# Worked example: density, mean nearest-neighbour distance and band gap of crystals that contain aluminium

The density, mean nearest-neighbour distance and band gap of 18 crystals that contain aluminium appear in the table that follows. They come from calculations with PBEsol, carried out in VASP 6.6.1. The mean atomic mass listed here is fixed by the formula and is not part of the computed data.

| crystal | structure | mean atomic mass (u) | density (g/cm³) | mean nearest-neighbour distance (Å) | band gap (eV) |
|---|---|---|---|---|---|
| Zr2Al2O7 | C2/m | 32 | 4.262 | 1.816 | 3.5 |
| YAlGaBiO6 | R3 | 49 | 7.385 | 1.996 | 2.9 |
| YAl3Ga3InN8 | Pm | 38 | 5.147 | 1.942 | 1.9 |
| MgZn5Al4N8 | C2 | 32 | 4.174 | 1.918 | 1.4 |
| Al2In2AsP3 | P3m1 | 56 | 3.992 | 2.450 | 1.3 |
| YAlN2 | Pmmn | 36 | 5.215 | 2.121 | 0.9 |
| Al3SbAsP | Cm | 51 | 3.565 | 2.437 | 0.8 |
| TiAlAu | half-Heusler | 91 | 8.210 | 2.614 | 0.7 |
| AlPN2 | R3m | 21 | 3.464 | 1.822 | 0.3 |
| AlB3P4 | P-4m2 | 23 | 2.818 | 2.030 | 0.3 |
| AlAu2BSe4 | I-4 | 93 | 7.346 | 2.244 | 0.3 |
| Sc3AlN4 | I4/mmm | 27 | 4.274 | 2.147 | 0.2 |
| Al6GaIn | Immm | 43 | 4.099 | 2.897 | 0.0 |
| Ca2AlCd2As | P-6 | 68 | 4.881 | 2.873 | 0.0 |
| NbAl3Mo4 | P4/mmm | 70 | 7.477 | 2.630 | 0.0 |
| Mn2Al3Co | P4/mmm | 42 | 5.646 | 2.503 | 0.0 |
| CrAlFe2 | Heusler | 48 | 7.227 | 2.423 | 0.0 |
| Al6CoPt3 | P3m1 | 81 | 8.785 | 2.483 | 0.0 |

The 3 crystals that contain yttrium have a mean band gap of 1.9 eV, while the others average 0.6 eV. Crystals with a larger band gap tend, on the whole, to have a smaller mean nearest-neighbour distance.

Compare Al2In2AsP3 with AlPN2. The band gap of Al2In2AsP3 is larger (1.3 eV against 0.3 eV), while its mean nearest-neighbour distance is larger (2.450 Å against 1.822 Å). Likewise, TiAlAu has a larger band gap than CrAlFe2 (0.7 eV and 0.0 eV respectively), while its mean nearest-neighbour distance is larger (2.614 Å and 2.423 Å).

One should expect band gaps from PBEsol to be somewhat smaller than those found by measurement.